This exercise uses 9 crystals that contain tellurium. Their mean nearest-neighbour distance and maximum zone-centre phonon frequency without LO shift come from calculations with PET-MAD-S 1.6 in UPET 0.3.1.

```
crystal         structure  mean nearest-neighbour distance (Å)  max. phonon at Γ, no LO shift (cm⁻¹)
GeSnTe2              R-3m                               3.0535                                   138
Ge2Pb2TeSe2S       P4/mmm                               2.9096                                   174
Ge2BiSbTe5             Cm                               2.8317                                   165
AlGaIn2Te4          I-42m                               2.8289                                   323
MgTe          zinc blende                               2.7978                                   239
Hg3Te2Se            I-4m2                               2.7752                                   143
Bi2TeS2            I4_1md                               2.6730                                   313
MoTeO6               Cmmm                               1.8945                                   984
TeO2             P4_32_12                               1.8941                                   790
```

Sort the crystals by maximum zone-centre phonon frequency without LO shift. The mean nearest-neighbour distance then mostly falls. So a higher maximum zone-centre phonon frequency without LO shift tends to mean a smaller mean nearest-neighbour distance. Compare Ge2Pb2TeSe2S and Hg3Te2Se. The maximum zone-centre phonon frequency without LO shift is higher for Ge2Pb2TeSe2S, 174 cm⁻¹ against 143 cm⁻¹. Still, the mean nearest-neighbour distance of Ge2Pb2TeSe2S is larger, 2.9096 Å against 2.7752 Å.

The maximum zone-centre phonon frequency without LO shift ranges from 138 cm⁻¹ for GeSnTe2 to 984 cm⁻¹ for MoTeO6. On average, the maximum zone-centre phonon frequency without LO shift is 159 cm⁻¹ for the crystals that contain germanium, of which there are 3. It is 465 cm⁻¹ for the rest.

Whether all of these crystals can be made is not shown by calculations of this kind. Some exist only on paper.